**Computed mean nearest-neighbour distance, density of states near the Fermi level and lattice parameter c for a set of crystals of space group R32 that contain molybdenum**

We calculated the mean nearest-neighbour distance, density of states near the Fermi level and lattice parameter c of 6 crystals of space group R32 that contain molybdenum at the HSE06 level with the unnamed plane-wave code. The values are listed in the table below. The mean atomic mass requires no calculation, being determined by the composition of each crystal.

| crystal | mean nearest-neighbour distance (Å) | DOS within 0.2 eV of the Fermi level (states/eV per atom) | mean atomic mass (u) | c (Å) |
|---|---|---|---|---|
| Al5Mo | 2.706 | 0.221 | 38.48 | 13.05 |
| Al2W3Mo3 | 2.542 | 0.360 | 111.67 | 8.56 |
| VMo2N3 | 2.108 | 0.394 | 47.48 | 8.25 |
| TaMo2N3 | 2.175 | 0.417 | 69.15 | 8.47 |
| Al2Ru3Mo3 | 2.479 | 0.445 | 80.63 | 8.38 |
| Nb3Al2Mo3 | 2.591 | 0.731 | 77.57 | 8.67 |

On the whole, the lattice parameter c tends to be larger where the mean nearest-neighbour distance is larger. The trend does not hold for Al2Ru3Mo3 and TaMo2N3. The mean nearest-neighbour distance is larger for Al2Ru3Mo3 (2.479 Å) than for TaMo2N3 (2.175 Å), but the lattice parameter c of Al2Ru3Mo3, 8.38 Å, is smaller than the 8.47 Å of TaMo2N3. Al5Mo shows the largest lattice parameter c of all entries, 13.05 Å. At the other end of the range lies VMo2N3, with 8.25 Å.